Here 11 crystals that contain gallium are listed with density, mean nearest-neighbour distance and effective electron mass. These values were calculated in VASP 6.6.1 with PBE. The column of mean atomic mass needs no calculation. The formula fixes it.

| crystal | mean atomic mass (u) | density (g/cm³) | mean nearest-neighbour distance (Å) | electron mass (mₑ) |
|---|---|---|---|---|
| RbGaSiO4 (P6_3) | 35.32 | 3.6 | 1.87 | 0.45 |
| GaAlAs2 (Pmn2_1) | 61.64 | 4.3 | 2.48 | 0.06 |
| GaInP2 (Pca2_1) | 61.62 | 4.4 | 2.43 | 0.07 |
| Al5Ga2InN8 (P-42m) | 31.33 | 4.5 | 1.93 | 0.24 |
| AlGa2As3 (Cm) | 65.20 | 4.6 | 2.48 | 0.03 |
| Al2Ga2InAs5 (Cm) | 68.28 | 4.6 | 2.50 | 0.04 |
| Sc5GaN6 (C2/m) | 31.55 | 4.6 | 2.22 | 0.29 |
| Sc2GaInN4 (P3m1) | 41.31 | 4.8 | 2.07 | 0.20 |
| YAl2GaN4 (I4/mmm) | 33.58 | 5.2 | 2.04 | 0.20 |
| AlGaIn2N4 (Cm) | 47.80 | 5.9 | 1.99 | 0.11 |
| AlGa2In3N6 (Cm) | 49.58 | 6.0 | 2.01 | 0.08 |

The effective electron mass ranges from 0.03 mₑ for AlGa2As3 to 0.45 mₑ for RbGaSiO4. In most pairs of crystals, the one with the higher mean atomic mass has the smaller effective electron mass. One exception is RbGaSiO4. Its mean atomic mass of 35.32 u exceeds the 31.33 u of Al5Ga2InN8. Its effective electron mass, 0.45 mₑ, is nevertheless larger than the 0.24 mₑ of Al5Ga2InN8. Split the table by whether the crystals contain arsenic. The 3 that do have a mean effective electron mass of 0.04 mₑ. The others have a mean of 0.21 mₑ.